Here you find 8 elemental crystals with their density and volume per atom, all calculated with PBEsol+D4 using Quantum ESPRESSO.

```json
[
  {"crystal": "As (Pm-3m)", "density (g/cm³)": 6.53, "volume per atom (Å³)": 19.04},
  {"crystal": "Pt (fcc)", "density (g/cm³)": 21.93, "volume per atom (Å³)": 14.77},
  {"crystal": "Ir (hcp)", "density (g/cm³)": 22.93, "volume per atom (Å³)": 13.92},
  {"crystal": "Nb (bcc)", "density (g/cm³)": 8.88, "volume per atom (Å³)": 17.38},
  {"crystal": "Bi (P4/mmm)", "density (g/cm³)": 10.67, "volume per atom (Å³)": 32.53},
  {"crystal": "Sb (Pm-3m)", "density (g/cm³)": 7.18, "volume per atom (Å³)": 28.16},
  {"crystal": "In (hcp)", "density (g/cm³)": 7.69, "volume per atom (Å³)": 24.79},
  {"crystal": "Na (bcc)", "density (g/cm³)": 1.06, "volume per atom (Å³)": 35.84}
]
```

As a rule, where the volume per atom is larger, the density is lower. There are exceptions, such as Bi and As: Bi has the larger volume per atom (32.53 Å³ against 19.04 Å³), yet its density is higher (10.67 g/cm³ against 6.53 g/cm³). Although Bi has the larger volume per atom, it is the denser of the two. Its mean atomic mass is 208.98 u, compared with 74.92 u for As, and that heavier mass is the whole reason. No crystal in the table has a volume per atom above that of Na (35.84 Å³) or below that of Ir (13.92 Å³).